## Numerical results for films that contain tantalum: mean nearest-neighbour distance, surface energy and density of states near the Fermi level

The following table holds the mean nearest-neighbour distance, surface energy and density of states near the Fermi level of 7 films that contain tantalum. The values come from calculations in Quantum ESPRESSO 7.5 with PBEsol.

```
crystal,crystal structure,film,mean nearest-neighbour distance (Å),surface energy (J/m²),DOS within 0.2 eV of the Fermi level (states/eV per atom)
TaVN2(11-20),P-6m2,8.5 Å,2.03,3.30,0.39
Ta3CN2(010),Ama2,13.5 Å,2.05,3.82,0.37
TaNbB2(010),Amm2,6.5 Å,2.06,4.33,0.66
YTaBe2Si2(11-20),P-3m1,3.7 Å,2.37,2.15,0.81
TaNbAsP(100),Imm2,10.1 Å,2.49,2.68,0.50
Ta4V(010),Fmmm,4.6 Å,2.65,2.57,1.43
TiTa(010),Cmmm,13.7 Å,2.73,2.29,1.73
```

Crystals with a higher density of states near the Fermi level tend to have a larger mean nearest-neighbour distance. TaVN2(11-20) and Ta3CN2(010) depart from this tendency. The density of states near the Fermi level of TaVN2(11-20) is higher (0.39 states/eV per atom against 0.37 states/eV per atom), but its mean nearest-neighbour distance is smaller (2.03 Å against 2.05 Å). TiTa(010) shows the largest mean nearest-neighbour distance in the table, 2.73 Å. The smallest mean nearest-neighbour distance, 2.03 Å, belongs to TaVN2(11-20).